Crystals of space group P3m1: calculated Fermi velocity and net spin moment per atom

The Fermi velocity and net spin moment per atom of 12 crystals of space group P3m1 have been calculated with r2SCAN, using the unnamed plane-wave code. The results are collected in the following table. Before the values were calculated, the structures were relaxed with PBEsol.

```
crystal  mean Fermi velocity (×10⁵ m/s)  net moment per atom (μB)
ZrCrCN                            2.889                     0.555
CoCu2Ru                           4.279                     0.552
CoCu2Ag                           5.737                     0.478
FeNiCu                            4.378                     1.138
CoCuAg                            4.943                     0.614
CrMoCN                            2.488                     0.242
CoNiPd                            3.479                     0.993
GaCuO2                            1.538                     0.046
FeCoNi                            3.052                     1.763
TaCo2Cu                           3.609                     0.846
Co2CuW                            3.122                     0.815
TiCo2Cu                           3.437                     0.866
```

The smallest net spin moment per atom was calculated for GaCuO2 and the largest for FeCoNi, with values of 0.046 μB and 1.763 μB respectively. No clear relation between the Fermi velocity and the net spin moment per atom is seen in this table. A mean net spin moment per atom of 1.298 μB is found for the 3 crystals that contain nickel, compared with 0.557 μB for the rest.